# Point defects in crystals that contain lithium compared by outward shift of the neighbours and maximum shift of a host atom

This table holds calculated values of outward shift of the neighbours and maximum shift of a host atom for 12 point defects in crystals that contain lithium. The calculations used PBEsol and were run in Quantum ESPRESSO.

```
crystal     crystal structure                                                                      defect  mean outward shift of neighbours (Å)  max. shift of a host atom (Å)
NaLi3H8N4                 I-4                                   H vacancy (site 2 of 2), cell of 31 atoms                                 0.228                           0.29
LiInO                  P4/mmm                                                 O vacancy, cell of 23 atoms                                 0.164                           0.20
LiTiCrO4                 Imma                                         Li-on-Cr antisite, cell of 28 atoms                                 0.104                           0.15
LiNbO3                    R-3                                                Li vacancy, cell of 39 atoms                                 0.089                           0.14
LiO                  P6_3/mmc                                  Li vacancy (site 1 of 2), cell of 31 atoms                                 0.085                           0.12
LiAl2Rh                I4/mmm  Al-on-Li antisite, +2% biaxial strain in the (001) plane, cell of 32 atoms                                 0.021                           0.11
Li2TaNbO6                  R3                                         Nb-on-Ta antisite, cell of 40 atoms                                 0.000                           0.03
LiHf2InRh4               R-3m                                         Hf-on-Li antisite, cell of 32 atoms                                −0.015                           0.08
Li4I2O                      –                                          I vacancy, sheet, cell of 27 atoms                                −0.020                           0.06
LiRuN                  P6_3mc       N vacancy, +1.6% biaxial strain in the (0001) plane, cell of 23 atoms                                −0.062                           0.22
Na4LiF5                  R-3m                           Li-on-Na antisite (site 2 of 2), cell of 30 atoms                                −0.157                           0.21
LiAg2Sn               Heusler                                                Sn vacancy, cell of 31 atoms                                −0.259                           0.26
```

Of all entries, the H vacancy in NaLi3H8N4 has the largest outward shift of the neighbours, 0.228 Å, and the Sn vacancy in LiAg2Sn the smallest, −0.259 Å. The maximum shift of a host atom and the outward shift of the neighbours show no clear relation in this table.